# Table of Debye temperature and elastic constant C11 for crystals that contain fluorine

This table holds the Debye temperature and elastic constant C11 of 8 crystals that contain fluorine. The numbers come from SevenNet-l3i5 calculations run in SevenNet 0.13.0.

| crystal | elastic Debye temperature (K) | C11 (GPa) |
|---|---|---|
| Ag2ClF (P4/mmm) | 106.3 | 49.0 |
| NaCuF2 (P4/mmm) | 266.3 | 73.8 |
| Sr2Cu2SeSF2 (P4mm) | 286.2 | 113.8 |
| RbKCd2F6 (Fm-3m) | 295.8 | 106.2 |
| La2HSe2F (P-6m2) | 305.3 | 142.2 |
| MgAgF3 (cubic perovskite) | 385.6 | 134.7 |
| BaAlGaO3F2 (P-62c) | 401.7 | 135.1 |
| RbKMg2F6 (P4/mmm) | 475.8 | 115.7 |

The elastic constant C11 is highest for La2HSe2F (142.2 GPa) and lowest for Ag2ClF (49.0 GPa). As a rule, a higher Debye temperature comes with a higher elastic constant C11. There may be exceptions. The trend is not strict. For RbKMg2F6 the Debye temperature is 475.8 K, for La2HSe2F it is 305.3 K. So RbKMg2F6 has the higher Debye temperature. But the elastic constant C11 of RbKMg2F6 (115.7 GPa) is lower than that of La2HSe2F (142.2 GPa).